Crystals that contain cobalt: calculated density, volume per atom and formation energy

Calculated values of the density, volume per atom and formation energy are reported for 10 crystals that contain cobalt. MACE was used throughout, with MACE-MPA-0 as the method. The mean atomic mass in the table is not a result of the calculations but follows directly from the chemical formula.

```
crystal                density (g/cm³)  mean atomic mass (u)  volume per atom (Å³)  formation energy (eV/atom)
BeCo2Si (Heusler)                  6.7                  38.7                  9.57                      -0.596
Co2Ni4PtIrSi8 (Cm)                 7.9                  60.3                 12.74                      -0.558
AlGaCoRu (P4mm)                    8.3                  64.2                 12.87                      -0.464
Co2SiGe (P2_1/c)                   7.3                  54.6                 12.47                      -0.380
MnAlCo2 (P4/mmm)                   7.1                  49.9                 11.70                      -0.344
CrCoAs2 (Pmc2_1)                   7.6                  65.2                 14.25                      -0.207
Mn5Co3 (Im-3m)                     7.9                  56.4                 11.79                      -0.023
V6CoCu (P-6m2)                     6.9                  53.5                 12.87                       0.109
AlCoCu (half-Heusler)              5.8                  49.8                 14.25                       0.203
MgCo (WC type)                     4.8                  41.6                 14.39                       0.287
```

The smallest volume per atom is obtained for BeCo2Si, with 9.57 Å³, and the largest for MgCo, with 14.39 Å³. In most cases, the formation energy is higher where the volume per atom is larger. A deviation is observed for AlGaCoRu compared with Mn5Co3. Its volume per atom is larger (12.87 Å³ against 11.79 Å³), but its formation energy (-0.464 eV/atom) is lower than that of Mn5Co3 (-0.023 eV/atom). An additional counterexample is provided by Co2Ni4PtIrSi8 relative to MnAlCo2. The larger volume per atom is found for Co2Ni4PtIrSi8 (12.74 Å³, as opposed to 11.70 Å³), while the formation energy of Co2Ni4PtIrSi8, at -0.558 eV/atom, is lower than that of MnAlCo2 at -0.344 eV/atom. When the crystals are grouped, the 3 that contain silicon show a mean volume per atom of 11.59 Å³, while the remainder show 13.16 Å³. For CrCoAs2 and MgCo, the volume per atom is practically identical, at 14.25 Å³ and 14.39 Å³, whereas the formation energy differs markedly, at -0.207 eV/atom and 0.287 eV/atom.